Crystals that contain selenium: computed density, formation energy and mean nearest-neighbour distance

Listed below are the density, formation energy and mean nearest-neighbour distance of 10 crystals that contain selenium. The values were calculated with CP2K at the PBE level. The mean atomic mass column is determined by the formula of each crystal, not by the calculations.

| crystal | structure | density (g/cm³) | mean atomic mass (u) | formation energy (eV/atom) | mean nearest-neighbour distance (Å) |
|---|---|---|---|---|---|
| ScGe2Sb3Te4Se4 | C222 | 5.5 | 99 | -0.2848 | 2.87 |
| HfVSe4 | R-3m | 6.9 | 91 | -0.7049 | 2.72 |
| Zr3Hf2Se10 | R-3m | 7.1 | 95 | -1.0649 | 2.68 |
| PtTeSe | P3m1 | 9.2 | 134 | -0.4100 | 2.64 |
| HfSnSe2S2 | P1 | 6.3 | 87 | -0.7476 | 2.63 |
| CaTi4Se8 | R-3m | 4.5 | 66 | -1.2885 | 2.60 |
| NbMo2Se4 | C2/m | 7.4 | 86 | -0.4904 | 2.58 |
| Ta2NbWSe8 | P-1 | 8.0 | 106 | -0.4927 | 2.56 |
| CuSe2 | Pnnm | 6.1 | 74 | -0.0857 | 2.46 |
| Tl6SeO6 | R-3 | 9.1 | 108 | -0.5873 | 2.17 |

With 9.2 g/cm³, the density of PtTeSe is the highest in the set. The lowest density, 4.5 g/cm³, is calculated for CaTi4Se8. A broad positive correlation between mean atomic mass and density is observed, with a higher mean atomic mass mostly going together with a higher density. This tendency is not followed by ScGe2Sb3Te4Se4 and NbMo2Se4. Although the mean atomic mass of ScGe2Sb3Te4Se4 is higher (99 u against 86 u), its density of 5.5 g/cm³ is lower than the 7.4 g/cm³ of NbMo2Se4. The volume per atom of ScGe2Sb3Te4Se4, 29.753 Å³, exceeds that of NbMo2Se4, 19.370 Å³, and this is why ScGe2Sb3Te4Se4 is the less dense crystal even though its atoms are heavier.